# Films with (0001) faces: ionisation energy and minimum direct gap

The table lists ionisation energy and minimum direct gap for 8 films with (0001) faces. All values were calculated with HSEsol in VASP 6.6.1. Before these calculations, all structures had been relaxed with r2SCAN.

| crystal | crystal structure | film | ionisation energy (eV) | minimum direct gap (eV) |
|---|---|---|---|---|
| Sn3N4(0001) | P6_3/m | 8.6 Å | 6.49 | 1.0 |
| Te(0001) | P3_121 | 6.0 Å | 6.10 | 1.1 |
| C(0001) | P6_3/mmc | 12.4 Å, H-capped | 3.99 | 3.2 |
| Na3Bi(0001) | P6_3/mmc | 19.2 Å | 3.19 | 0.4 |
| Ge(0001) | P6_3/mmc | 6.7 Å, H-capped | 4.98 | 1.4 |
| Y2O3(0001) | P-3m1 | 11.6 Å | 7.45 | 5.7 |
| GeO2(0001) | P3_221 | 9.5 Å | 9.60 | 5.5 |
| ScInO3(0001) | R-3 | 19.1 Å | 7.25 | 4.5 |

As a rule, the entries with a larger minimum direct gap are also those with a higher ionisation energy. C(0001) and Sn3N4(0001) go against this: C(0001) has the larger minimum direct gap of the two (3.2 eV against 1.0 eV), yet its ionisation energy is lower, 3.99 eV against 6.49 eV. The minimum direct gap is largest for Y2O3(0001) and smallest for Na3Bi(0001), at 5.7 eV and 0.4 eV respectively. The mean minimum direct gap is 5.2 eV among the 3 crystals that contain oxygen and 1.4 eV among the others.